# Properties of crystals of space group P3m1: minimum direct gaps

The table lists the minimum direct gaps of 12 crystals of space group P3m1, as calculated with AM05 in Quantum ESPRESSO. The geometries used here were obtained from an earlier relaxation with PBEsol. The mean atomic mass is not a calculated result. It follows directly from the chemical formula. The synthesis of all of these crystals is not shown to be possible by such calculations. Some exist only on paper.

```
crystal       mean atomic mass (u)  minimum direct gap (eV)
Cd4Pb2Te3Se3                   124                      0.4
ZnCdTe2                        108                      0.8
ZnPbSeS                         96                      1.2
Zn3Te2Se                        88                      0.6
CaMgTe2                         80                      2.4
ScBi3O6                         77                      1.7
NaAsTeSe                        76                      0.7
MgZnCdSe3                       73                      1.0
Zn2CdHgS4                       72                      0.8
Zn4TeS3                         61                      0.3
Mg6TeSe4S                       52                      1.4
NaLi5P2                         15                      1.6
```

CaMgTe2 shows the largest minimum direct gap of the table and Zn4TeS3 the smallest. In these data, the mean atomic mass gives no clear indication of the minimum direct gap.